Calculated density, minimum direct gap, lattice parameter a and formation energy of crystals of space group I4/mcm that contain sulfur

For 8 crystals of space group I4/mcm that contain sulfur, I calculated the density, minimum direct gap, lattice parameter a and formation energy with r2SCAN as implemented in the unnamed code. The results are collected in the following table.

| crystal | density (g/cm³) | minimum direct gap (eV) | a (Å) | formation energy (eV/atom) |
|---|---|---|---|---|
| HgPbS2 | 8.499 | 0.463 | 7.2651 | -0.3104 |
| CsInS2 | 4.220 | 2.657 | 8.4071 | -1.1530 |
| InAgS2 | 5.632 | 0.868 | 7.2129 | -0.3939 |
| CdPbS2 | 7.002 | 0.367 | 7.2790 | -0.6030 |
| InTlS2 | 6.087 | 1.244 | 7.9017 | -0.7022 |
| MgPbS2 | 5.592 | 0.341 | 7.2557 | -1.0080 |
| RbInS2 | 3.966 | 2.720 | 8.0748 | -1.1585 |
| KInS2 | 3.532 | 2.749 | 7.8126 | -1.1594 |

Crystals with a larger lattice parameter a tend to have a larger minimum direct gap as well, although the trend is not without exceptions. For CsInS2 and KInS2, the trend is reversed: CsInS2 has the larger lattice parameter a of the two (8.4071 Å and 7.8126 Å), but the minimum direct gap of CsInS2 (2.657 eV) is smaller than that of KInS2 (2.749 eV).

The comparison of CdPbS2 with InAgS2 gives another exception. The lattice parameter a of CdPbS2, 7.2790 Å, is larger than the 7.2129 Å of InAgS2, whereas the minimum direct gap of CdPbS2, 0.367 eV, is smaller than the 0.868 eV of InAgS2. The lattice parameter a rises steadily as one element is replaced by the next heavier member of its group (KInS2 7.8126 Å, RbInS2 8.0748 Å, CsInS2 8.4071 Å).